This table gives the volume per atom and effective hole mass of 8 crystals of space group Cm as calculated with r2SCAN in VASP. Mean atomic masses were worked out from the formulas and do not depend on the method of calculation.

| crystal | mean atomic mass (u) | volume per atom (Å³) | hole mass (mₑ) |
|---|---|---|---|
| Al3InN4 | 31.5 | 11.6 | 0.7 |
| Si7Ge | 33.7 | 20.4 | 0.2 |
| Ga3AsP2 | 57.7 | 21.0 | 0.2 |
| Al3Ga2In3P8 | 50.8 | 22.2 | 0.3 |
| Mg3ZnCd2Se3S3 | 58.0 | 24.6 | 0.5 |
| AlIn6As7 | 88.6 | 27.6 | 0.1 |
| ZnPb3Se2S2 | 113.6 | 31.7 | 0.6 |
| Zn2CdHgTe4 | 119.3 | 31.9 | 0.2 |

The largest volume per atom in this set belongs to Zn2CdHgTe4 (31.9 Å³) and the smallest to Al3InN4 (11.6 Å³). Crystals with a larger volume per atom tend to have a higher mean atomic mass as well. Compare Al3Ga2In3P8 with Ga3AsP2: although Al3Ga2In3P8 has the larger volume per atom, 22.2 Å³ as opposed to 21.0 Å³, its mean atomic mass (50.8 u) is lower than that of Ga3AsP2 (57.7 u). Not all of the crystals here are known to be makeable. Some exist only on paper, and the calculations do not settle the question.